### Crystals that contain yttrium: volume per atom and density of states near the Fermi level

Using VASP 6.6.1 with LDA, we calculated the volume per atom and density of states near the Fermi level of 12 crystals that contain yttrium. Here are the numbers. Unlike the other columns, the mean atomic mass is simply worked out from the formula.

| crystal | structure | volume per atom (Å³) | mean atomic mass (u) | DOS within 0.2 eV of the Fermi level (states/eV per atom) |
|---|---|---|---|---|
| YTl | CsCl type | 25.21 | 147 | 0.661 |
| LuY | WC type | 28.19 | 132 | 1.740 |
| DyY | WC type | 28.82 | 126 | 5.871 |
| YGaPt | P-62m | 18.61 | 118 | 0.657 |
| YCu4Pt | F-43m | 13.61 | 90 | 0.589 |
| YSc | WC type | 26.12 | 67 | 1.903 |
| Y3MgN | Pm-3m | 21.76 | 61 | 1.012 |
| Y5P2N3 | R-3m | 16.68 | 55 | 0.171 |
| YMg4In | F-43m | 23.27 | 50 | 0.643 |
| YAl2Si2 | P-3m1 | 19.26 | 40 | 0.328 |
| RbYAl8 | C2/m | 20.82 | 39 | 0.276 |
| YScB2N4 | P2/m | 9.58 | 26 | 0.115 |

There is a tendency for a larger volume per atom to come with a higher density of states near the Fermi level, with some exceptions. The trend does not hold for RbYAl8 and YGaPt. The volume per atom is 20.82 Å³ for RbYAl8 and 18.61 Å³ for YGaPt, while the density of states near the Fermi level is 0.276 states/eV per atom for RbYAl8, which is lower than the 0.657 states/eV per atom of YGaPt. For the density of states near the Fermi level, the range runs from 0.115 states/eV per atom for YScB2N4 up to 5.871 states/eV per atom for DyY.